The table lists elastic constant C33 and Poisson's ratio for 10 crystals of two elements, calculated with PET-OMAD-S in UPET 0.3.1.

```
crystal,structure,C33 (GPa),Poisson's ratio
W4Mo3,I4/mmm,442,0.33
Al3Pt2,P-3m1,285,0.28
Pd8Mo,I4/mmm,270,0.34
SrO,NiAs type,233,0.26
Ta8Au,I4/mmm,233,0.38
Cu2As,P4/nmm,204,0.39
YCu5,P6/mmm,194,0.32
Si13Sn,R3,159,0.27
ZrAg,P4/nmm,155,0.32
CuBr,wurtzite,82,0.41
```

There is no evident relation between the elastic constant C33 and the Poisson's ratio among the crystals listed. The mean Poisson's ratio is 0.37 for the 3 crystals that contain copper and 0.31 for the remainder. The Poisson's ratio ranges from 0.26 for SrO to 0.41 for CuBr.